Below are 12 point defects in crystals that contain titanium with their defect formation energy and density of states near the Fermi level. Each value was calculated in VASP 6.6.1 with LDA.

```json
[
  {"crystal": "TiTaNbC3", "crystal structure": "Cm", "defect": "Nb vacancy, +0.75% biaxial strain in the (10-10) plane, cell of 23 atoms", "defect formation energy (eV)": 6.1, "DOS within 0.4 eV of the Fermi level (states/eV per atom)": 0.255},
  {"crystal": "TiVSi4", "crystal structure": "P2/c", "defect": "V vacancy, cell of 23 atoms", "defect formation energy (eV)": 3.3, "DOS within 0.4 eV of the Fermi level (states/eV per atom)": 0.387},
  {"crystal": "TiTaAl6", "crystal structure": "Cmmm", "defect": "Ti-on-Al antisite (site 3 of 3), +1.5% biaxial strain in the (001) plane, cell of 32 atoms", "defect formation energy (eV)": 0.4, "DOS within 0.4 eV of the Fermi level (states/eV per atom)": 0.364},
  {"crystal": "HfTi3Si8", "crystal structure": "C222", "defect": "Hf-on-Ti antisite (site 1 of 2), cell of 24 atoms", "defect formation energy (eV)": 0.4, "DOS within 0.4 eV of the Fermi level (states/eV per atom)": 0.329},
  {"crystal": "Ti2CN", "crystal structure": "R-3m", "defect": "N-on-C antisite, cell of 32 atoms", "defect formation energy (eV)": -2.6, "DOS within 0.4 eV of the Fermi level (states/eV per atom)": 0.326},
  {"crystal": "ZrTiN2", "crystal structure": "P4/mmm", "defect": "N vacancy (next to 2 Ti and 4 Zr), cell of 31 atoms", "defect formation energy (eV)": 3.8, "DOS within 0.4 eV of the Fermi level (states/eV per atom)": 0.413},
  {"crystal": "Ti3NbC4", "crystal structure": "R-3m", "defect": "C vacancy (next to 6 Ti), cell of 31 atoms", "defect formation energy (eV)": 0.9, "DOS within 0.4 eV of the Fermi level (states/eV per atom)": 0.278},
  {"crystal": "Ti3NbSi4", "crystal structure": "Pmmm", "defect": "Si vacancy (site 2 of 2), cell of 31 atoms", "defect formation energy (eV)": 2.2, "DOS within 0.4 eV of the Fermi level (states/eV per atom)": 0.642},
  {"crystal": "YTi2Ga4", "crystal structure": "I4/mmm", "defect": "Ti-on-Ga antisite, cell of 28 atoms", "defect formation energy (eV)": 1.1, "DOS within 0.4 eV of the Fermi level (states/eV per atom)": 0.833},
  {"crystal": "TiN", "crystal structure": "rock salt", "defect": "N vacancy, cell of 53 atoms", "defect formation energy (eV)": -1.0, "DOS within 0.4 eV of the Fermi level (states/eV per atom)": 0.411},
  {"crystal": "Sr2TiNbO6", "crystal structure": "P4/mmm", "defect": "O vacancy (next to 2 Nb), cell of 29 atoms", "defect formation energy (eV)": 6.8, "DOS within 0.4 eV of the Fermi level (states/eV per atom)": 0.268},
  {"crystal": "TiTaAl4", "crystal structure": "Amm2", "defect": "Ta vacancy, cell of 35 atoms", "defect formation energy (eV)": 1.1, "DOS within 0.4 eV of the Fermi level (states/eV per atom)": 0.422}
]
```

In this table, the density of states near the Fermi level says little about the defect formation energy. A similar density of states near the Fermi level does not mean a similar defect formation energy. The N vacancy in ZrTiN2 and the N vacancy in TiN have 0.413 states/eV per atom and 0.411 states/eV per atom, but 3.8 eV and −1.0 eV. Mean density of states near the Fermi level: 0.286 states/eV per atom for the 3 crystals that contain carbon, 0.452 states/eV per atom for the others. The density of states near the Fermi level is highest for the Ti-on-Ga antisite in YTi2Ga4 and lowest for the Nb vacancy in TiTaNbC3. The values are 0.833 states/eV per atom and 0.255 states/eV per atom. All defects carry no charge. Atoms are exchanged with the pure elements when computing the energies.